The unnamed code was used to calculate the shear modulus and volume per atom of 17 crystals of space group Imm2 that contain nitrogen with PBE, and the results were entered in the table.

```
crystal    shear modulus (GPa)  volume per atom (Å³)
TiTaN2                  191.99                 10.39
TiSnP2N6                 56.43                 13.64
TiNb3N4                 191.82                 10.66
Si2N2O                   88.28                 12.28
In5AsN4                  40.69                 18.15
YScInN3                  95.03                 13.13
GaIn2As2N                31.37                 22.37
Zr3Sn3N8                 79.29                 13.77
AlIn2As2N                29.85                 21.87
AlGa2N3                 107.80                 11.38
Al2GaAsN2                66.83                 14.08
Hf2N2O                   22.30                 20.48
Hf3Pb3N8                 66.22                 14.75
Ti4MoCN4                168.54                  9.79
Zr3Hf3N8                 89.90                 13.57
TaNb2CN2                152.22                 11.05
TaVN2                   235.42                  9.86
```

GaIn2As2N showed the largest volume per atom in the table (22.37 Å³), while the smallest volume per atom, 9.79 Å³, was found for Ti4MoCN4. Crystals with a larger volume per atom tended to have a lower shear modulus. Compared with Ti4MoCN4, TiTaN2 had a larger volume per atom, 10.39 Å³ against 9.79 Å³, but a higher shear modulus, 191.99 GPa against 168.54 GPa, contrary to the tendency.